For 10 crystals of space group R-3m I ran optB88-vdW calculations in SIESTA 5.4.2. The table shows the resulting net spin moments per atom. The structures were relaxed beforehand with PBEsol, not with the method used for these values. The average atomic mass is fixed by the formula, so it doesn't depend on the calculations.

```
crystal      net moment per atom (μB)  mean atomic mass (u)
MgMn2Ni4Si                      0.993                 49.63
Mn2ZnNi4Si                      0.981                 54.76
MnFe2CoNi12                     1.116                 58.12
Mn2CdNi4Si                      0.970                 60.64
MnFe2Ni12Pt                     0.997                 66.63
Co3Ru                           0.988                 69.47
Mn2Ni4HgSi                      0.968                 71.67
AlCo4Ni2Pt                      0.816                 71.90
BaNiSe2                         0.000                 88.49
CoIr                            0.000                125.58
```

Averaged over the 6 crystals that contain manganese, the net spin moment per atom is 1.004 μB. For the rest it is 0.451 μB. Crystals with a higher mean atomic mass mostly have a smaller net spin moment per atom, though not in every case. I'd point to MnFe2Ni12Pt and Mn2ZnNi4Si as one exception. The mean atomic mass is 66.63 u for MnFe2Ni12Pt and 54.76 u for Mn2ZnNi4Si, while the net spin moment per atom is 0.997 μB for MnFe2Ni12Pt and 0.981 μB for Mn2ZnNi4Si, so the net spin moment per atom of MnFe2Ni12Pt is larger despite its higher mean atomic mass.